Calculated density and lattice parameter a of crystals of space group Pmmm

The table below lists the density and lattice parameter a of 8 crystals of space group Pmmm, all calculated with vdW-DF-cx in SIESTA 5.4.2.

| crystal | density (g/cm³) | a (Å) |
|---|---|---|
| TaNbW2 | 16.03 | 3.21 |
| InCuAgPt | 12.50 | 3.90 |
| InCuAgRh | 10.43 | 3.85 |
| InNiCuAg | 9.74 | 3.39 |
| Hf2TaNbSi4 | 9.37 | 3.71 |
| BaSrHfTiO6 | 6.86 | 4.06 |
| LiLaPbP2 | 6.33 | 4.04 |
| Si3GeO8 | 4.68 | 2.77 |

Of all the entries, BaSrHfTiO6 reaches the largest lattice parameter a and Si3GeO8 the smallest lattice parameter a, at 4.06 Å and 2.77 Å respectively. Within this set, the density and the lattice parameter a do not follow each other in any clear way. Some of these crystals exist only on paper, and calculations like these do not show which of them can be made.